**Results for crystals that contain silicon: bulk modulus, density and Young's modulus**

For 6 crystals that contain silicon, the bulk modulus, density and Young's modulus were calculated with SevenNet-0 using SevenNet, and the results are collected in the table below.

| crystal | structure | bulk modulus (GPa) | density (g/cm³) | Young's modulus (GPa) |
|---|---|---|---|---|
| TaSi4C5 | R3m | 202.51 | 5.3 | 251.22 |
| HfSi3C4 | P3m1 | 206.49 | 5.5 | 185.87 |
| ZnCdSiO4 | Imma | 147.02 | 5.6 | 155.95 |
| HfTiSi4 | Amm2 | 130.80 | 6.0 | 121.49 |
| Ti3Co2NiSiGe2 | Pm | 165.13 | 6.7 | 142.57 |
| ZrCoRuSi2 | I-4m2 | 179.03 | 7.0 | 135.29 |

The highest bulk modulus here is that of HfSi3C4, 206.49 GPa, and the lowest is found for HfTiSi4, 130.80 GPa. On the whole, the bulk modulus is higher where the Young's modulus is higher. The trend does not hold everywhere. Compare ZnCdSiO4 and ZrCoRuSi2, with a Young's modulus of 155.95 GPa and 135.29 GPa respectively. Although ZnCdSiO4 has the higher Young's modulus, its bulk modulus of 147.02 GPa is lower than the 179.03 GPa found for ZrCoRuSi2. Not all of these crystals are necessarily obtainable in practice. Some exist only on paper, and calculations like these cannot settle the question.